# Density of states near the Fermi level, work function and mean nearest-neighbour distance for a set of films that contain nitrogen

Below are the calculated density of states near the Fermi level, work function and mean nearest-neighbour distance of 16 films that contain nitrogen. All values were obtained with PBEsol in VASP 6.6.1.

| crystal | crystal structure | film | DOS within 0.2 eV of the Fermi level (states/eV per atom) | work function (eV) | mean nearest-neighbour distance (Å) |
|---|---|---|---|---|---|
| GaB2N3(110) | – | 8 Å, Ga at the surface | 0.207 | 3.14 | 1.6092 |
| CaN2(100) | I4/mmm | 8.9 Å | 0.552 | 2.56 | 1.6139 |
| VN(11-20) | wurtzite | 4.5 Å | 0.676 | 3.85 | 1.8425 |
| Ti3MoN2(010) | Imm2 | 6.2 Å | 0.996 | 3.59 | 1.9986 |
| Ti2Mo2CN(100) | Imm2 | 6.3 Å | 0.927 | 3.84 | 2.0144 |
| Ta3V2N5(10-10) | – | 8 Å, V at the surface | 0.596 | 3.87 | 2.0287 |
| Ti4CN3(110) | P4/mmm | 8.5 Å | 0.369 | 3.20 | 2.0328 |
| HfTiN(100) | Pmn2_1 | 7.8 Å | 0.816 | 3.26 | 2.0460 |
| Ta3CN2(010) | Imm2 | 13.5 Å | 0.369 | 4.69 | 2.0543 |
| Zr3Ta5Al2N5(100) | – | 8 Å, Al at the surface | 0.505 | 4.32 | 2.0889 |
| WN(11-20) | WC type | 5.7 Å | 0.337 | 4.53 | 2.0929 |
| TaMoN2(10-10) | P-3m1 | 7.5 Å | 0.419 | 4.45 | 2.1236 |
| ZrTiN2(001) | Pmmn | 12.4 Å | 0.491 | 3.00 | 2.1318 |
| Zr2HfTiN2(010) | Amm2 | 7.6 Å | 0.894 | 3.38 | 2.1475 |
| ScN(001) | rock salt | 13.4 Å | 0.017 | 3.58 | 2.1954 |
| Zr4CN(010) | Cmmm | 7.7 Å | 0.847 | 3.25 | 2.2348 |

The work function ranges from 2.56 eV for CaN2(100) to 4.69 eV for Ta3CN2(010). The work function varies without clear dependence on the mean nearest-neighbour distance in this table. Although TaMoN2(10-10) and Zr2HfTiN2(010) differ little in mean nearest-neighbour distance, with 2.1236 Å and 2.1475 Å, the work function is 4.45 eV for TaMoN2(10-10) and 3.38 eV for Zr2HfTiN2(010). Averaged over the 4 crystals that contain tantalum, the work function is 4.33 eV, against 3.43 eV for the rest.